**Calculated values of Grüneisen parameter, elastic constant C33 and elastic constant C44 across crystals that contain magnesium**

Using UPET 0.3.1 at the PET-OMAD-S level, we calculated the Grüneisen parameter, elastic constant C33 and elastic constant C44 of 15 crystals that contain magnesium. The results are tabulated below.

```
crystal            Grüneisen parameter at 300 K  C33 (GPa)  C44 (GPa)
CaMg2N2 (P-3m1)                            1.45        170      95.75
MgSnO3 (R-3)                               1.21        215      70.87
Mg2SnS3 (P-3m1)                            1.81        126      48.98
MgPdF6 (R-3)                               0.77         88      48.07
MgO (P4_2/mnm)                             0.59        202      45.21
BaMg2P2 (P-3m1)                            1.42        101      44.48
MgCdC2O6 (R-3)                             1.14        118      41.09
MgSiS3 (R-3)                               1.23        135      38.99
MgPbTeSe (R3m)                             1.76         75      30.49
MgZn2Se3 (I-4m2)                           0.66         76      28.29
Mg2ZnTe3 (I-4m2)                           0.56         52      18.43
MgCd3Te4 (P-4m2)                           0.54         48      17.26
MgCd2Te3 (I-4m2)                           0.63         47      16.56
MgCd2Te2S (I-4m2)                          0.33         53      16.03
MgCd2Se3 (P3m1)                            0.41         74      11.94
```

The largest Grüneisen parameter in the table belongs to Mg2SnS3, at 1.81, and the smallest to MgCd2Te2S, at 0.33. On the whole, the elastic constant C44 tends to rise with the Grüneisen parameter. The tendency does not hold for MgPbTeSe and MgPdF6. The Grüneisen parameter is 1.76 for MgPbTeSe and 0.77 for MgPdF6, while the elastic constant C44 is 30.49 GPa and 48.07 GPa respectively, so the elastic constant C44 of MgPbTeSe is lower. The comparison of MgSiS3 with MgO also runs counter to the trend. With 1.23, MgSiS3 has the larger Grüneisen parameter (the value for MgO is 0.59), but its elastic constant C44 of 38.99 GPa is lower than the 45.21 GPa obtained for MgO. Averaged over the 5 crystals that contain cadmium, the Grüneisen parameter is 0.61. The remaining crystals average 1.15.